For 12 crystals of space group I4mm that contain oxygen, the table lists the formation energy and band gap as computed with PBE. I ran all calculations in Quantum ESPRESSO.

\begin{tabular}{lrr}
\hline
crystal & formation energy (eV/atom) & band gap (eV) \\
\hline
AlBiTeO2 & -1.25 & 0.000 \\
LaInPdO4 & -1.69 & 0.000 \\
BaSrPtO4 & -1.81 & 0.000 \\
NbAlPb2O6 & -2.13 & 2.615 \\
TiWO5 & -2.40 & 0.747 \\
CaLaInO4 & -2.43 & 2.913 \\
Sr3TiRuO7 & -2.54 & 0.000 \\
NaLuVO4 & -2.59 & 0.000 \\
Sr2CaZr2O7 & -3.16 & 3.157 \\
CaLaAlO4 & -3.16 & 3.044 \\
CaYScO4 & -3.18 & 3.497 \\
Sr2CaHf2O7 & -3.23 & 3.715 \\
\hline
\end{tabular}

As a rule, though not without exceptions, the crystals with a larger band gap are those whose formation energy is lower. An exception is found for NbAlPb2O6 and NaLuVO4: the band gap of NbAlPb2O6 is larger (2.615 eV against 0.000 eV), yet its formation energy is higher (-2.13 eV/atom against -2.59 eV/atom). Averaged over the 5 crystals that contain calcium, the formation energy is -3.03 eV/atom. The remaining crystals average -2.06 eV/atom. Of all entries, AlBiTeO2 has the highest formation energy (-1.25 eV/atom) and Sr2CaHf2O7 the lowest (-3.23 eV/atom).